## Computed values of maximum shift of a host atom, maximum atomic spin moment, outward shift of the neighbours and defect formation energy for indium vacancies

Every value in the table below is a calculated one: Quantum ESPRESSO was used with PBE to obtain the maximum shift of a host atom, maximum atomic spin moment, outward shift of the neighbours and defect formation energy of 10 indium vacancies.

```
crystal     crystal structure                                      defect  max. shift of a host atom (Å)  max. spin moment of an atom (μB)  mean outward shift of neighbours (Å)  defect formation energy (eV)
AlIn3O6                    R3  In vacancy (site 2 of 3), cell of 39 atoms                          0.342                              0.41                                   0.2                         7.378
GaIn5N6                  P3m1  In vacancy (site 2 of 5), cell of 35 atoms                          0.271                              0.60                                   0.2                         5.991
In2O3                    R-3c                In vacancy, cell of 29 atoms                          0.256                              0.54                                   0.2                         4.499
InAlN2                 Pmc2_1                In vacancy, cell of 31 atoms                          0.252                              0.47                                   0.2                         5.565
GaInCu2O4               P-3m1                In vacancy, cell of 31 atoms                          0.221                              0.22                                   0.1                         5.216
GaIn3O6                    R3  In vacancy (site 1 of 3), cell of 39 atoms                          0.215                              0.43                                   0.2                         8.120
AlInO3                    R3c                In vacancy, cell of 39 atoms                          0.199                              0.42                                   0.1                         7.685
AlGa2In3N6               P3m1  In vacancy (site 1 of 3), cell of 35 atoms                          0.183                              0.55                                   0.1                         5.472
YSc2InN4                 C2/m                In vacancy, cell of 31 atoms                          0.159                              0.13                                   0.1                         4.145
GaInN2                  P-4m2                In vacancy, cell of 31 atoms                          0.153                              0.48                                   0.1                         5.429
```

The maximum shift of a host atom follows the outward shift of the neighbours fairly well here. In most pairs of crystals, the one with the larger outward shift of the neighbours also has the larger maximum shift of a host atom. Look at the In vacancy in GaIn3O6 and the In vacancy in GaInCu2O4 to see that the rule is not strict: the In vacancy in GaIn3O6 has a larger outward shift of the neighbours (0.2 Å against 0.1 Å), but a smaller maximum shift of a host atom (0.215 Å against 0.221 Å). Of all the crystals in the table, the In vacancy in AlIn3O6 has the largest maximum shift of a host atom, at 0.342 Å, and the In vacancy in GaInN2 the smallest maximum shift of a host atom, at 0.153 Å. Each defect here is neutral, and its energy is counted for atoms exchanged with the pure elements.